Calculated maximum zone-centre phonon frequency without LO shift, density and minimum optical phonon frequency of crystals that contain phosphorus

The table summarizes PET-OMat-S results from UPET for the maximum zone-centre phonon frequency without LO shift, density and minimum optical phonon frequency of 14 crystals that contain phosphorus. The mean atomic mass is included for reference. It follows from the formula and is not an outcome of the calculations.

| crystal | structure | max. phonon at Γ, no LO shift (cm⁻¹) | density (g/cm³) | mean atomic mass (u) | min. optical phonon at Γ (cm⁻¹) |
|---|---|---|---|---|---|
| Y2In3BP6 | Cm | 659.85 | 4.137 | 60 | −194.0 |
| Al4GaP5 | R3m | 466.43 | 2.644 | 33 | 65.2 |
| NiReP | Pnma | 432.23 | 12.612 | 92 | 92.7 |
| Al2GaIn2P5 | C2 | 419.98 | 3.690 | 51 | 86.5 |
| Ga3SbPN | Imm2 | 416.08 | 5.205 | 63 | 66.2 |
| Al5SbP4 | I-4 | 415.91 | 2.819 | 38 | 116.4 |
| AlGa4As2P3 | R3m | 408.86 | 4.148 | 55 | 46.0 |
| AlIn2AsP2 | I-4m2 | 385.79 | 4.302 | 66 | 56.5 |
| Pd3P | I-4 | 327.16 | 9.972 | 88 | 45.3 |
| AlIn4Sb2P3 | R3m | 320.52 | 4.714 | 82 | 26.9 |
| CaZnNiP2 | I-4m2 | 299.45 | 4.719 | 45 | 28.6 |
| BaMg2P2 | P-3m1 | 295.53 | 3.234 | 50 | 98.0 |
| GaSbAsP | Pmm2 | 289.91 | 4.555 | 74 | 63.4 |
| In4Sb3P | P-43m | 258.28 | 5.250 | 107 | 37.1 |

At one end of the range sits NiReP, with a density of 12.612 g/cm³. At the other end is Al4GaP5, with 2.644 g/cm³. The density and the mean atomic mass tend to rise together, with a higher density generally accompanied by a higher mean atomic mass. Still, there are departures from the trend, such as CaZnNiP2 and Y2In3BP6. Here CaZnNiP2 has the higher density, at 4.719 g/cm³ against 4.137 g/cm³, while its mean atomic mass is lower, at 45 u against 60 u. A volume per atom of 24.05 Å³ for Y2In3BP6, against 15.91 Å³ for CaZnNiP2, is why Y2In3BP6 ends up less dense even though its atoms are heavier. Density is mean atomic mass divided by volume per atom, and here the volume difference outweighs the mass difference.

Readers scanning the phonon table should treat any negative frequency as an imaginary one. Its presence shows that the structure cannot stay stable in this form.